# Mean nearest-neighbour distance, electron affinity and minimum direct gap of films with (11-20) faces that contain selenium

In this section we look at 7 films with (11-20) faces that contain selenium, whose mean nearest-neighbour distance, electron affinity and minimum direct gap were calculated with PBE in SIESTA and are given in the table below.

| crystal | crystal structure | film | mean nearest-neighbour distance (Å) | electron affinity (eV) | minimum direct gap (eV) |
|---|---|---|---|---|---|
| Zn2SeS(11-20) | P3m1 | 3.9 Å | 2.339 | 3.1 | 3.22 |
| Cd2SeS(11-20) | R-3m | 7.9 Å | 2.602 | 4.7 | 0.31 |
| Mg2Sn2TeSeC2(11-20) | – | 8 Å, Se at the surface | 2.300 | 4.1 | 0.22 |
| ZnCdSeS(11-20) | P3m1 | 6.2 Å | 2.414 | 3.6 | 2.26 |
| Pb2SeS(11-20) | R-3m | 8.6 Å | 2.827 | 3.3 | 1.33 |
| Hg2TeSe(11-20) | P3m1 | 9.1 Å | 2.711 | 4.2 | 1.08 |
| Sc2Te2Se(11-20) | P-6m2 | 4.4 Å | 2.710 | 4.5 | 0.37 |

Of the crystals in the table, Cd2SeS(11-20) has the largest electron affinity, 4.7 eV, and Zn2SeS(11-20) the smallest, 3.1 eV. On the whole, crystals with a larger electron affinity tend to have a smaller minimum direct gap, although the trend is not without exceptions. The tendency does not hold for Sc2Te2Se(11-20) and Mg2Sn2TeSeC2(11-20). With a larger electron affinity (4.5 eV against 4.1 eV), Sc2Te2Se(11-20) still has a larger minimum direct gap (0.37 eV against 0.22 eV). The 4 crystals that contain sulfur have a mean electron affinity of 3.7 eV, while the remaining ones average 4.3 eV.